# Computed volume per atom and Fermi velocity across crystals that contain mercury

For 13 crystals that contain mercury I computed the volume per atom and Fermi velocity with PBEsol in Quantum ESPRESSO 7.5, and the results are collected in the table below. The mean atomic mass is included for reference and follows from the formula, not from any calculation.

| crystal | structure | volume per atom (Å³) | mean atomic mass (u) | mean Fermi velocity (×10⁵ m/s) |
|---|---|---|---|---|
| HgTe | rock salt | 26.97 | 164.1 | 8.97 |
| MgHgTeSe | P4/mmm | 24.42 | 107.9 | 7.67 |
| CdHgTeS | P4/mmm | 23.88 | 118.2 | 7.23 |
| HgCdTe2 | R-3m | 27.15 | 142.1 | 6.69 |
| HgCdSe2 | P4/mmm | 22.61 | 117.7 | 6.16 |
| ZrCuHg2 | F-43m | 18.19 | 139.0 | 5.84 |
| Hg2PH | R3m | 19.87 | 108.3 | 5.19 |
| CaHgBi | half-Heusler | 30.26 | 149.9 | 4.92 |
| MnHgTe2 | P-3m1 | 25.65 | 127.7 | 4.03 |
| Ta3Hg | Cu3Au type | 17.80 | 185.9 | 3.98 |
| CoHgSeO | P3m1 | 17.08 | 88.6 | 3.65 |
| AlHgO2 | R-3m | 11.57 | 64.9 | 3.63 |
| CuHgO2 | P3m1 | 13.62 | 74.0 | 1.93 |

HgTe has the highest Fermi velocity in the table at 8.97 ×10⁵ m/s, while CuHgO2 has the lowest at 1.93 ×10⁵ m/s. On the whole, a higher Fermi velocity goes along with a larger volume per atom in this set. This does not hold for CdHgTeS and CaHgBi: the Fermi velocity of CdHgTeS is higher (7.23 ×10⁵ m/s compared with 4.92 ×10⁵ m/s), but its volume per atom is smaller, 23.88 Å³ against 30.26 Å³. HgCdSe2 versus MnHgTe2 breaks the pattern too. Although HgCdSe2 is the one with the higher Fermi velocity (6.16 ×10⁵ m/s, where MnHgTe2 has 4.03 ×10⁵ m/s), its volume per atom is smaller, with 22.61 Å³ for HgCdSe2 compared with 25.65 Å³ for MnHgTe2.